## The lattice parameter c, volume per atom and Drude plasma energy of crystals of space group I4/mmm that contain tin

Calculations with PBE in VASP 6.6.1 provide the lattice parameter c, volume per atom and Drude plasma energy of the 6 crystals of space group I4/mmm that contain tin gathered in the table below. Of the quantities in the table, only the mean atomic mass is not a calculated result, being given by the formula of each crystal.

```
crystal	c (Å)	mean atomic mass (u)	volume per atom (Å³)	Drude plasma energy (eV)
NiCuSn	13.1473	80.32	15.2	5.866
CuPdSn	13.7161	96.23	17.2	6.303
CuAuSn	12.9859	126.41	18.8	7.052
LaNi2Sn2	10.4768	98.74	21.2	4.434
In3Sn	9.5575	115.79	27.7	8.840
InSn3	8.9371	117.74	27.9	9.337
```

A tendency can be seen between the two properties, in that a larger volume per atom usually comes with a higher Drude plasma energy. A departure from this tendency is seen for LaNi2Sn2 and CuPdSn. Of the two, LaNi2Sn2 has the larger volume per atom, 21.2 Å³ compared with 17.2 Å³, whereas its Drude plasma energy, 4.434 eV, is lower than the 6.303 eV of CuPdSn. The highest Drude plasma energy in the table belongs to InSn3 and the lowest to LaNi2Sn2, the two values being 9.337 eV and 4.434 eV.

Volumes calculated with PBE tend to be slightly larger than measured, so the resulting densities are slightly too low.